All values of gap between filled and empty levels and outward shift of the neighbours in the table refer to 20 point defects in crystals that contain oxygen and were computed with VASP at the PBE level.

```
crystal     crystal structure                                               defect  gap between filled and empty levels (eV)  mean outward shift of neighbours (Å)
ScIn3O6                    R3           In vacancy (site 1 of 3), cell of 29 atoms                                     0.000                                 0.250
NaCNO                     R3m                         Na vacancy, cell of 31 atoms                                     0.000                                 0.208
InCuO2               P6_3/mmc                         In vacancy, cell of 31 atoms                                     0.000                                 0.207
Al2SiO5                   P-1           Si vacancy (site 2 of 2), cell of 31 atoms                                     0.108                                 0.203
SrHfO3       cubic perovskite                         Sr vacancy, cell of 39 atoms                                     0.000                                 0.150
CdSnO3                   C2/m                         Cd vacancy, cell of 29 atoms                                     0.000                                 0.116
HfGeSn2O8                  Pm           Sn vacancy (site 1 of 2), cell of 23 atoms                                     0.000                                 0.106
Li16Nb2N8O                R-3            N vacancy (site 1 of 2), cell of 26 atoms                                     0.000                                 0.100
BaSrMgWO6               F-43m                   Mg-on-W antisite, cell of 40 atoms                                     0.000                                 0.086
Sr3P2O8                  R-3m           Sr vacancy (6-fold site), cell of 51 atoms                                     0.025                                 0.077
RbLuO2                   R-3m                          O vacancy, cell of 27 atoms                                     0.610                                 0.063
Al3GaO6                    R3    Ga-on-Al antisite (site 1 of 3), cell of 40 atoms                                     4.355                                 0.058
TaNbO5                     Pm                  Nb-on-Ta antisite, cell of 28 atoms                                     1.782                                 0.001
AlCo2O4                  Imma  O vacancy (next to 2 Al and 2 Co), cell of 27 atoms                                     0.254                                −0.006
TiMnO3                    R-3                  Mn-on-Ti antisite, cell of 40 atoms                                     0.823                                −0.036
CdNiO2                   R-3m                          O vacancy, cell of 31 atoms                                     0.000                                −0.061
AlGaO3                     Cm    Al-on-Ga antisite (4-fold site), cell of 30 atoms                                     3.137                                −0.069
MgCdSn2O6                  R3                  Mg-on-Cd antisite, cell of 40 atoms                                     1.701                                −0.116
AlGaIn2O6                  R3    Al-on-In antisite (site 2 of 2), cell of 40 atoms                                     2.010                                −0.172
BaLaGaO4                 I4mm           O vacancy (next to 1 Ga), cell of 34 atoms                                     2.104                                −0.823
```

A smaller gap between filled and empty levels is mostly found in crystals whose outward shift of the neighbours is larger. Not all pairs follow the trend. For the Si vacancy in Al2SiO5, the outward shift of the neighbours is larger than for the O vacancy in CdNiO2 (0.203 Å against −0.061 Å), while the gap between filled and empty levels of the Si vacancy in Al2SiO5 (0.108 eV) is larger than that of the O vacancy in CdNiO2 (0.000 eV).